Elastic constant C11, density, Poisson's ratio and elastic constant C33 calculated for crystals of space group I-4m2 that contain tin

The table below gives elastic constant C11, density, Poisson's ratio and elastic constant C33 for 7 crystals of space group I-4m2 that contain tin. All values were obtained from GFN1-xTB calculations carried out in tblite 0.8.0.

```
crystal   C11 (GPa)  density (g/cm³)  Poisson's ratio  C33 (GPa)
Si4SnC5      409.03             4.15            0.247      298.3
Si4GeSn      128.96             3.53            0.320      107.5
Si2Sn        118.79             3.85            0.325      107.1
Si4Ge5Sn     124.65             4.12            0.304      105.3
Si2Ge3Sn     123.05             4.43            0.312      101.6
Ge4Sn        105.60             5.27            0.317       96.5
Si2GeSn3      96.44             4.84            0.352       78.7
```

- The highest elastic constant C33 in the table belongs to Si4SnC5 (298.3 GPa), and the lowest to Si2GeSn3 (78.7 GPa).
- Crystals with a higher elastic constant C11 tend to have a higher elastic constant C33 as well, although the trend is not strict.
- An example that departs from the trend is Si4Ge5Sn. Its elastic constant C11 of 124.65 GPa lies above the 118.79 GPa of Si2Sn, yet its elastic constant C33 is lower: 105.3 GPa against 107.1 GPa.